UPET 0.3.1 was used to compute the formation energy and volume per atom of 9 crystals that contain molybdenum with PET-OMAD-S. The table collects the results.

| crystal | formation energy (eV/atom) | volume per atom (Å³) |
|---|---|---|
| BaMo3Se3 (P6_3/m) | -0.86 | 21.86 |
| TiMoN (I-4m2) | -0.98 | 11.67 |
| NbMoSi (Fmmm) | -0.49 | 15.04 |
| MoAs2 (C2/m) | -0.32 | 16.54 |
| Al2Mo (I4_1/amd) | -0.16 | 14.84 |
| WMo (Cmme) | 0.00 | 15.53 |
| MoN (wurtzite) | -0.31 | 11.52 |
| NbMo3N4 (Cmmm) | -0.48 | 10.02 |
| MoN (P6_3/mmc) | -0.61 | 9.81 |

In this set, the volume per atom does not track the formation energy. The two seem unrelated. At the top for formation energy stands WMo, with 0.00 eV/atom. At the bottom stands TiMoN, with -0.98 eV/atom.